GPAW 26.7.0 calculations at the PBEsol level supplied the volume per atom and density of the 18 crystals of space group P4/mmm collected here. Mean atomic masses are fixed by the formula alone and are not outputs of the calculations.

| crystal | mean atomic mass (u) | volume per atom (Å³) | density (g/cm³) |
|---|---|---|---|
| BaCaW2S6 | 73.7 | 20.897 | 5.86 |
| ZnFe2Pd | 70.9 | 12.902 | 9.12 |
| Al2RhRu | 64.5 | 13.214 | 8.10 |
| Hf2VCo | 116.7 | 16.089 | 12.05 |
| TaCrN2 | 65.2 | 9.681 | 11.19 |
| Cd7Si | 101.9 | 20.252 | 8.35 |
| Ti2CuIr | 87.9 | 14.242 | 10.25 |
| Pb2TeSe | 155.2 | 30.897 | 8.34 |
| PtPb3TeSe3 | 147.6 | 26.141 | 9.38 |
| HgSnTeSe | 131.5 | 26.712 | 8.17 |
| MgPd5P | 83.9 | 14.835 | 9.39 |
| TaVN2 | 65.0 | 9.678 | 11.15 |
| Ni4Cu5Pt | 74.8 | 11.392 | 10.90 |
| La2AlRuO6 | 50.2 | 11.440 | 7.28 |
| HfCo2Si | 81.1 | 12.595 | 10.69 |
| Al4Ni3Pd | 48.8 | 12.379 | 6.55 |
| BaCaZr2O6 | 45.6 | 14.133 | 5.36 |
| BaHf2W2S6 | 95.9 | 19.669 | 8.09 |

As a rule, though not without exceptions, the mean atomic mass is higher where the volume per atom is larger. BaCaZr2O6 and Ni4Cu5Pt do not fit the pattern. The volume per atom of BaCaZr2O6, 14.133 Å³, is larger than that of Ni4Cu5Pt, 11.392 Å³, but its mean atomic mass is lower: 45.6 u versus 74.8 u. BaCaW2S6 and Ti2CuIr also go against the trend: BaCaW2S6 has the larger volume per atom, 20.897 Å³ against 14.242 Å³, yet its mean atomic mass is lower than that of Ti2CuIr, 73.7 u against 87.9 u. Those that contain selenium, 3 in all, reach a mean volume per atom of 27.917 Å³, while the remaining crystals average 14.227 Å³.